### Calculated surface energy, electron affinity and minimum direct gap of films that contain arsenic

The following table summarises surface energy, electron affinity and minimum direct gap for 12 films that contain arsenic. The values were computed in VASP 6.6.1 at the r2SCAN level.

```json
[
  {"crystal": "TiRhAs(110)", "crystal structure": "half-Heusler", "film": "8.2 Å", "surface energy (J/m²)": 1.836, "electron affinity (eV)": 3.98, "minimum direct gap (eV)": 0.2},
  {"crystal": "Al2GaAs2P(010)", "crystal structure": "Imm2", "film": "11.9 Å", "surface energy (J/m²)": 0.891, "electron affinity (eV)": 4.11, "minimum direct gap (eV)": 2.0},
  {"crystal": "Al2AsP(110)", "crystal structure": "Pmn2_1", "film": "13.6 Å", "surface energy (J/m²)": 0.834, "electron affinity (eV)": 3.79, "minimum direct gap (eV)": 2.1},
  {"crystal": "NaBeAs(11-20)", "crystal structure": "P6_3/mmc", "film": "3.8 Å", "surface energy (J/m²)": 0.803, "electron affinity (eV)": 2.25, "minimum direct gap (eV)": 2.2},
  {"crystal": "AlIn2As3(100)", "crystal structure": "I-4m2", "film": "6.3 Å", "surface energy (J/m²)": 0.702, "electron affinity (eV)": 4.61, "minimum direct gap (eV)": 1.1},
  {"crystal": "Ga3In2As4P(11-20)", "crystal structure": "R3m", "film": "8.2 Å", "surface energy (J/m²)": 0.630, "electron affinity (eV)": 3.85, "minimum direct gap (eV)": 1.5},
  {"crystal": "AlGa4As5(010)", "crystal structure": "Cm", "film": "4.0 Å", "surface energy (J/m²)": 0.594, "electron affinity (eV)": 3.59, "minimum direct gap (eV)": 2.1},
  {"crystal": "Al2SbAs(11-20)", "crystal structure": "P3m1", "film": "10.4 Å", "surface energy (J/m²)": 0.589, "electron affinity (eV)": 3.85, "minimum direct gap (eV)": 1.6},
  {"crystal": "CdPbAsP(010)", "crystal structure": "Cc", "film": "8.6 Å", "surface energy (J/m²)": 0.525, "electron affinity (eV)": 4.50, "minimum direct gap (eV)": 0.7},
  {"crystal": "In3As2P(100)", "crystal structure": "I-4m2", "film": "4.3 Å", "surface energy (J/m²)": 0.504, "electron affinity (eV)": 3.52, "minimum direct gap (eV)": 1.8},
  {"crystal": "GaInBiAs(11-20)", "crystal structure": "R3m", "film": "6.6 Å", "surface energy (J/m²)": 0.488, "electron affinity (eV)": 4.28, "minimum direct gap (eV)": 0.5},
  {"crystal": "Al2Ga3SbAs3N3(10-10)", "crystal structure": "P31m", "film": "10.3 Å", "surface energy (J/m²)": -0.138, "electron affinity (eV)": 3.99, "minimum direct gap (eV)": 0.8}
]
```

Of the crystals listed, AlIn2As3(100) has the largest electron affinity, at 4.61 eV, and NaBeAs(11-20) the smallest, at 2.25 eV. The electron affinity and the minimum direct gap tend to move in opposite directions, a larger electron affinity usually being accompanied by a smaller minimum direct gap. An exception is seen for AlIn2As3(100) and TiRhAs(110): AlIn2As3(100) has the larger electron affinity of the two (4.61 eV against 3.98 eV), yet its minimum direct gap is larger (1.1 eV against 0.2 eV).